For 8 crystals of space group R-3m, the band gaps were calculated with Elk 10.4.9 at the PBEsol level and are given in the table. Before the calculations, the structures were relaxed using LDA. The mean atomic mass depends only on the formula and is therefore not a calculated result.

| crystal | mean atomic mass (u) | band gap (eV) |
|---|---|---|
| ScAlN2 | 25 | 0.6 |
| ScGaN2 | 36 | 1.4 |
| SiGe | 50 | 0.3 |
| Y3InN4 | 55 | 0.8 |
| NaICl2 | 55 | 2.0 |
| SnC | 65 | 0.0 |
| CsICl2 | 83 | 2.1 |
| Sb | 122 | 0.0 |

A clear trend of the band gap with the mean atomic mass is not found for these crystals.